### Work function and surface energy of films with (001) faces

Here we collect 8 films with (001) faces. For each, the work function and surface energy were calculated with PBEsol, using GPAW.

```
crystal        crystal structure    film  work function (eV)  surface energy (J/m²)
HfPdSi(001)                 Pnma   7.5 Å               4.004                    2.6
ZrSi(001)                   Cmcm   9.4 Å               3.641                    2.0
Fe(001)                      bcc   9.8 Å               4.017                    3.0
HfC(001)               rock salt  13.8 Å               4.178                    1.9
TaSi2(001)                I4/mmm   8.2 Å               4.188                    2.2
ZrN(001)               rock salt  15.9 Å               2.368                    1.6
BaNi2As2(001)               C2/m   7.8 Å               4.086                    0.7
Hf3C2N(001)               I4/mmm  13.7 Å               3.273                    2.0
```

Fe(001) has the highest surface energy of the table, 3.0 J/m². At the other end is BaNi2As2(001), with 0.7 J/m². The work function does not follow the surface energy in any clear way across this table.